For 21 crystals that contain germanium the calculated mean nearest-neighbour distance and density are given below. The calculations used PBEsol and were run in VASP 6.6.1.

| crystal | structure | mean nearest-neighbour distance (Å) | density (g/cm³) |
|---|---|---|---|
| InAg9AuGe | Pm | 2.8588 | 10.980 |
| Ge5TeSe2S2 | R-3m | 2.7505 | 5.564 |
| GeSn2Pb | P3m1 | 2.7260 | 6.505 |
| Ge4SnSe5 | R3m | 2.7158 | 5.880 |
| SrCuAuGe2 | I-4m2 | 2.6921 | 8.393 |
| Ge3SnS4 | Pmmm | 2.6848 | 4.770 |
| Ti4TaSiGe6 | P2 | 2.6288 | 7.427 |
| Ti2Nb3Ge3 | P6_3/mcm | 2.6152 | 7.729 |
| WMoSi3Ge | Pm | 2.5928 | 8.809 |
| TiMo3Ge8 | Pm | 2.5856 | 8.091 |
| SiGeSnPb | Pm | 2.5608 | 6.105 |
| CoNiRu2Ge4 | R-3m | 2.5444 | 9.705 |
| Cd2GeSnAs4 | I-4 | 2.5187 | 5.600 |
| PdIr2RuGe4 | Pm | 2.4738 | 12.036 |
| Co5Pt3SiGe3 | P3m1 | 2.3853 | 12.310 |
| AlCo2SiGe2 | P-4m2 | 2.3827 | 6.338 |
| Ni4Pt4Si5Ge3 | Pm | 2.3583 | 10.268 |
| CoNi3Si3Ge | Imm2 | 2.3344 | 7.024 |
| Co2Ni2SiGe | P3m1 | 2.3156 | 8.577 |
| W4GeC3 | P-43m | 2.1010 | 11.662 |
| GeSnO4 | R-3m | 1.7699 | 2.872 |

The highest density in the table belongs to Co5Pt3SiGe3 (12.310 g/cm³), the lowest to GeSnO4 (2.872 g/cm³). Mean nearest-neighbour distance and density do not appear to be connected in any clear way here.